Using the unnamed code, I obtained the surface energy, density of states near the Fermi level, work function and mean nearest-neighbour distance of 6 films with (010) faces that contain silicon at the r2SCAN level. These calculated values are listed in the table.

| crystal | crystal structure | film | surface energy (J/m²) | DOS within 0.2 eV of the Fermi level (states/eV per atom) | work function (eV) | mean nearest-neighbour distance (Å) |
|---|---|---|---|---|---|---|
| LaSi(010) | Pnma | 5.9 Å | 0.9 | 0.96 | 3.00 | 2.7655 |
| TiTaSi4(010) | Amm2 | 3.5 Å | 2.1 | 0.73 | 4.72 | 2.4430 |
| ZrTiSi2(010) | Pmc2_1 | 15.4 Å | 2.4 | 0.60 | 3.76 | 2.5224 |
| CoNiSiGe(010) | Pmc2_1 | 11.6 Å | 2.3 | 0.32 | 4.37 | 2.2574 |
| Ti2SiGe(010) | C2/m | 3.6 Å | 1.7 | 1.18 | 3.85 | 2.6095 |
| Ni2SiGe(010) | Pmc2_1 | 17.2 Å | 2.2 | 0.42 | 4.38 | 2.2818 |

I observe a general tendency for the density of states near the Fermi level to be lower in crystals whose surface energy is higher, with some exceptions. An exception is ZrTiSi2(010): its surface energy of 2.4 J/m² is higher than that of CoNiSiGe(010) (2.3 J/m²), but its density of states near the Fermi level is higher, 0.60 states/eV per atom compared with 0.32 states/eV per atom. At 2.4 J/m², the surface energy of ZrTiSi2(010) is the highest in the table. The lowest surface energy, 0.9 J/m², belongs to LaSi(010).